The values below are effective electron mass, band gap and formation energy of 11 crystals of space group P3m1 that contain oxygen, computed with PBEsol as implemented in the unnamed plane-wave code.

| crystal | electron mass (mₑ) | band gap (eV) | formation energy (eV/atom) |
|---|---|---|---|
| LaY3O6 | 0.976 | 3.99 | −3.548 |
| HfSi3O8 | 0.664 | 4.61 | −2.891 |
| ZrSi2SnO8 | 1.294 | 3.21 | −2.390 |
| Hf2SiPbO8 | 0.548 | 1.26 | −2.356 |
| HfSiSn2O8 | 0.687 | 2.86 | −2.096 |
| TiSiSn2O8 | 0.727 | 3.04 | −2.066 |
| Mg3Zn2GeO6 | 0.995 | 0.87 | −1.906 |
| Si2SnCO8 | 0.804 | 2.67 | −1.881 |
| SiSn2CO8 | 0.426 | 1.31 | −1.448 |
| LiCrSO | 0.750 | 0.48 | −1.334 |
| LiPSO | 0.327 | 1.40 | −0.772 |

Where the band gap is larger, the formation energy is usually lower. Compare Si2SnCO8 and Hf2SiPbO8: the band gap is 2.67 eV for Si2SnCO8 and 1.26 eV for Hf2SiPbO8, yet the formation energy of Si2SnCO8, −1.881 eV/atom, is higher than that of Hf2SiPbO8, −2.356 eV/atom. The largest band gap in the table belongs to HfSi3O8 (4.61 eV), the smallest to LiCrSO (0.48 eV).